Data on mean nearest-neighbour distance, Fermi velocity, bulk modulus and elastic constant C11 for crystals of two elements

Using VASP with PBE, we calculated the mean nearest-neighbour distance, Fermi velocity, bulk modulus and elastic constant C11 of 8 crystals of two elements, and the results are collected in the table.

| crystal | structure | mean nearest-neighbour distance (Å) | mean Fermi velocity (×10⁵ m/s) | bulk modulus (GPa) | C11 (GPa) |
|---|---|---|---|---|---|
| PtBi2 | I4/mmm | 3.00 | 7.13 | 51.10 | 78 |
| ZrB | rock salt | 2.45 | 6.36 | 160.60 | 361 |
| Ta2Ag | CdI2 type | 2.64 | 4.81 | 162.17 | 245 |
| TaNb2 | I4/mmm | 2.86 | 4.76 | 180.11 | 262 |
| HfRh3 | Cu3Au type | 2.79 | 4.22 | 221.70 | 330 |
| Fe3Sn | Cu3Au type | 2.70 | 2.98 | 124.22 | 167 |
| Co3Mo | Cu3Au type | 2.54 | 2.45 | 255.55 | 394 |
| FeCu3 | Cu3Au type | 2.58 | 1.67 | 138.47 | 157 |

At 255.55 GPa, the bulk modulus of Co3Mo is the highest listed. PtBi2 sits at the other end with 51.10 GPa. As a rule, though not always, the entries with a higher bulk modulus also show a higher elastic constant C11. For TaNb2 (bulk modulus 180.11 GPa, elastic constant C11 262 GPa) and ZrB (bulk modulus 160.60 GPa, elastic constant C11 361 GPa), the tendency fails: the higher bulk modulus belongs to TaNb2, yet its elastic constant C11 is lower.